## Table: surface energy and mean nearest-neighbour distance for films that contain silicon

This table lists the surface energy and mean nearest-neighbour distance of 7 films that contain silicon. All values were calculated with MACE-MPA-0 in MACE.

```
crystal	crystal structure	film	surface energy (J/m²)	mean nearest-neighbour distance (Å)
VCoSi(100)	Pnma	11.8 Å	2.9	2.327
MgSiN2(110)	I-42d	11.4 Å	2.3	1.811
HfTaSi(110)	Fmmm	6.7 Å	2.1	2.626
TiSiC2(11-20)	R3m	9.6 Å	1.9	1.884
TiSi2(001)	Fddd	4.3 Å	1.7	2.544
CoSi2(111)	fluorite	18.6 Å	1.5	2.310
Si6SnPb(11-20)	R3m	8.2 Å	0.6	2.446
```

In this set, HfTaSi(110) has the largest mean nearest-neighbour distance: 2.626 Å. MgSiN2(110) lies at the other end, with 1.811 Å. In this table, knowing the mean nearest-neighbour distance of a crystal tells you little about its surface energy. The two are not clearly linked. Take VCoSi(100) and CoSi2(111). By mean nearest-neighbour distance they are almost twins, at 2.327 Å and 2.310 Å. By surface energy they differ clearly, at 2.9 J/m² and 1.5 J/m².